Comparing band gap, refractive index and mean nearest-neighbour distance across crystals of three elements

I calculated the band gap, refractive index and mean nearest-neighbour distance of 14 crystals of three elements with r2SCAN. The program used was the unnamed code. The results are collected in the table.

| crystal | structure | band gap (eV) | long-wavelength refractive index | mean nearest-neighbour distance (Å) |
|---|---|---|---|---|
| Ge2SiN4 | Cc | 3.2 | 2.2 | 1.778 |
| CaSnF6 | Fm-3m | 6.7 | 1.4 | 2.003 |
| HfSn3O8 | P-42m | 2.5 | 2.2 | 2.017 |
| CaZrF6 | Fm-3m | 7.7 | 1.4 | 2.044 |
| ScAl3N4 | Pm-3m | 2.6 | 2.4 | 2.095 |
| Ba4Ta2O9 | P6_3/m | 4.6 | 1.9 | 2.153 |
| Ge2SeS3 | C2 | 2.6 | 2.4 | 2.252 |
| Zn8Se3S5 | P3m1 | 2.0 | 2.4 | 2.358 |
| ZnSiAs2 | I-42d | 1.4 | 3.3 | 2.388 |
| Zn2BeTe3 | Imm2 | 2.4 | 2.7 | 2.518 |
| CsTlO | C2/m | 1.8 | 2.1 | 2.542 |
| Tl3AsS3 | R3m | 1.3 | 2.9 | 2.596 |
| Ag4BrCl3 | Pm-3m | 1.2 | 2.2 | 2.805 |
| CsCdBr3 | P6_3/mmc | 3.6 | 1.8 | 3.007 |

Most crystals with a larger band gap show a lower refractive index. This does not have to hold for every pair. Comparing Zn2BeTe3 and Ag4BrCl3 shows an exception. The band gap is larger for Zn2BeTe3 (2.4 eV) than for Ag4BrCl3 (1.2 eV). The refractive index, however, is higher for Zn2BeTe3 (2.7) than for Ag4BrCl3 (2.2). ScAl3N4 and CsTlO also do not follow the tendency. Of the two, ScAl3N4 has the larger band gap, 2.6 eV compared with 1.8 eV. Its refractive index, however, is higher. It is 2.4 for ScAl3N4 and 2.1 for CsTlO. The mean refractive index differs between two groups. It is 2.8 for the 3 crystals that contain zinc. It is 2.1 for the others.